Calculations with PBEsol in VASP supply the density of states near the Fermi level, defect formation energy and maximum shift of a host atom of the 11 point defects in crystals that contain copper gathered in the following table.

| crystal | crystal structure | defect | DOS within 0.4 eV of the Fermi level (states/eV per atom) | defect formation energy (eV) | max. shift of a host atom (Å) |
|---|---|---|---|---|---|
| CuSe2 | Pnnm | Se interstitial, cell of 25 atoms | 0.4 | 2.0 | 0.71 |
| InCuSnO4 | Imma | In-on-Cu antisite, cell of 28 atoms | 0.2 | −1.6 | 0.29 |
| Mg3CdCu8 | P-4m2 | Mg vacancy (next to 12 Cu and 4 Mg), cell of 23 atoms | 0.4 | 1.8 | 0.23 |
| Al6Cu | C2/m | B interstitial, cell of 36 atoms | 0.4 | 1.1 | 0.21 |
| CuAuSn | I4/mmm | Au-on-Cu antisite, cell of 30 atoms | 0.3 | 0.1 | 0.14 |
| CuAgRu | I4mm | Cu-on-Ru antisite, cell of 27 atoms | 0.8 | −0.9 | 0.14 |
| Al5Ni4Cu | P4/m | Al-on-Ni antisite, cell of 30 atoms | 0.3 | 1.9 | 0.13 |
| Al4CuIr | I422 | Cu-on-Ir antisite, cell of 24 atoms | 0.4 | 1.6 | 0.09 |
| Nb2AlCu | Pmmm | Nb-on-Cu antisite, cell of 32 atoms | 0.7 | 0.3 | 0.06 |
| CuPt | R-3m | Pt vacancy, cell of 31 atoms | 0.5 | 1.8 | 0.06 |
| SrCuSb | P6_3/mmc | Cu vacancy, cell of 23 atoms | 0.1 | 0.3 | 0.04 |

Between the Cu vacancy in SrCuSb and the Se interstitial in CuSe2 lies the full spread in maximum shift of a host atom, from 0.04 Å to 0.71 Å. Within this set, knowing the density of states near the Fermi level gives no clear indication of the maximum shift of a host atom. Here the defects carry no charge, and their energies assume exchange of atoms with the pure elements.